Net spin moment per atom and lattice parameter c across crystals of space group Cm that contain oxygen

Below you'll find net spin moment per atom and lattice parameter c for 6 crystals of space group Cm that contain oxygen. These are calculated values. I used the unnamed code with LDA.

```
crystal,net moment per atom (μB),c (Å)
TiNb2VO8,0.19,6.53
TiNbVMoO8,0.08,6.39
TiTa2VO8,0.20,6.52
Be5CoO6,0.25,6.65
TiTaNbVO8,0.20,6.54
TiNbVWO8,0.12,6.39
```

If you sort by net spin moment per atom, the lattice parameter c mostly rises along with it. A larger net spin moment per atom tends to mean a larger lattice parameter c. TiTa2VO8 and TiNb2VO8 go against this. TiTa2VO8 has the larger net spin moment per atom of the two (0.20 μB against 0.19 μB), but its lattice parameter c is smaller: 6.52 Å against 6.53 Å.